### Crystals that contain indium: minimum direct gaps

For 10 crystals that contain indium, the minimum direct gaps were calculated with r2SCAN. The calculations were done in GPAW. The table shows the results. Before these calculations, all structures were relaxed with PBEsol. The mean atomic mass follows from the formula alone. No calculation was needed for it.

| crystal | structure | mean atomic mass (u) | minimum direct gap (eV) |
|---|---|---|---|
| GaIn2BN4 | Pm | 46 | 1.081 |
| GaInO3 | P6_3/mmc | 47 | 2.386 |
| AlGaIn2S5O | Cm | 50 | 1.231 |
| Al2GaInSe6 | Pm | 71 | 1.270 |
| GaInAsP | Pmm2 | 73 | 0.788 |
| Rb2ScInSe4 | I-42m | 81 | 2.803 |
| Ga3In2As5 | C2 | 81 | 0.595 |
| Al5InSb6 | P3m1 | 82 | 1.242 |
| InTlS2 | P6_3/mmc | 96 | 1.629 |
| In2Ag2Te3Se | C2 | 113 | 0.490 |

In this table, the mean atomic mass and the minimum direct gap are not clearly related.